### Calculated mean nearest-neighbour distance, density of states near the Fermi level, surface energy and work function for films that contain titanium

Below, the table shows the mean nearest-neighbour distance, density of states near the Fermi level, surface energy and work function of 12 films that contain titanium, as we calculate them with PBE in CP2K.

```
crystal        crystal structure    film  mean nearest-neighbour distance (Å)  DOS within 0.2 eV of the Fermi level (states/eV per atom)  surface energy (J/m²)  work function (eV)
Ti2Zn(001)                I4/mmm  21.4 Å                                2.766                                                        1.2                   2.36                 3.6
TiSi2(001)                  Fddd  10.6 Å                                2.525                                                        0.6                   1.93                 3.7
HfTiSi2(010)              Pmn2_1   6.6 Å                                2.489                                                        0.5                   2.58                 2.8
TiSi(100)                   Pnma  16.3 Å                                2.473                                                        0.5                   2.35                 3.0
TiNbSi4(110)                F222   6.2 Å                                2.456                                                        0.6                   2.38                 4.2
Ti2InC(11-20)           P6_3/mmc   6.2 Å                                2.270                                                        0.9                   2.14                 3.4
HfTi2N3(001)                Immm  13.7 Å                                2.119                                                        0.4                   2.64                 3.2
Ti2CN(110)                P4/mmm   6.4 Å                                2.093                                                        0.3                   1.46                 3.5
Ti2NbN3(010)                Immm   8.6 Å                                2.088                                                        0.5                   1.32                 2.9
TiN(001)               rock salt  10.6 Å                                2.080                                                        0.4                   1.29                 2.9
Ti2N(001)               I4_1/amd   8.8 Å                                2.063                                                        0.6                   1.93                 3.5
TiCuO2(11-20)               R-3m   7.3 Å                                1.919                                                        0.4                   0.92                 3.2
```

The mean nearest-neighbour distance and the surface energy mostly rise together: a larger mean nearest-neighbour distance usually comes with a higher surface energy. TiSi2(001) does not follow this trend. Its mean nearest-neighbour distance is larger than that of HfTi2N3(001) (2.525 Å against 2.119 Å), but its surface energy is lower (1.93 J/m² against 2.64 J/m²). HfTi2N3(001) has the highest surface energy in the table (2.64 J/m²), and TiCuO2(11-20) has the lowest surface energy (0.92 J/m²). The mean nearest-neighbour distance is almost the same for HfTi2N3(001) (2.119 Å) and Ti2NbN3(010) (2.088 Å). Their surface energies, 2.64 J/m² and 1.32 J/m², are clearly different. For the surface energy, we find a mean of 2.31 J/m² among the 4 crystals that contain silicon and a mean of 1.76 J/m² among the others.